## Calculated elastic constant C44, elastic constant C33 and mean nearest-neighbour distance of crystals of space group R3 that contain oxygen

Calculations with SevenNet-l3i5 in SevenNet were performed for 11 crystals of space group R3 that contain oxygen, and the resulting elastic constant C44, elastic constant C33 and mean nearest-neighbour distance are collected in the table below.

| crystal | C44 (GPa) | C33 (GPa) | mean nearest-neighbour distance (Å) |
|---|---|---|---|
| NaNb2AgO6 | 18.94 | 159.46 | 2.0212 |
| MgZn3Cd2O6 | 27.64 | 162.18 | 2.0280 |
| LiTa2AgO6 | 47.88 | 197.12 | 2.0163 |
| Ga2InBiO6 | 50.79 | 203.36 | 2.0448 |
| CaSc2HfO6 | 65.64 | 205.57 | 2.0878 |
| HfZn2SnO6 | 65.79 | 221.52 | 2.0222 |
| LuGa3O6 | 60.88 | 240.66 | 1.9741 |
| Ti3AlO6 | 62.61 | 261.08 | 1.9526 |
| LuAlGa2O6 | 70.54 | 261.64 | 1.9546 |
| YAl2GaO6 | 72.62 | 265.76 | 1.9421 |
| TiAl3O6 | 101.48 | 356.24 | 1.8955 |

- In this set, the mean nearest-neighbour distance is largest for CaSc2HfO6 and smallest for TiAl3O6, with values of 2.0878 Å and 1.8955 Å.
- A higher elastic constant C33 tends to go with a smaller mean nearest-neighbour distance in this table.
- CaSc2HfO6 and NaNb2AgO6 run against this tendency. Although CaSc2HfO6 has the higher elastic constant C33 (205.57 GPa, compared with 159.46 GPa for NaNb2AgO6), its mean nearest-neighbour distance of 2.0878 Å is larger than the 2.0212 Å of NaNb2AgO6.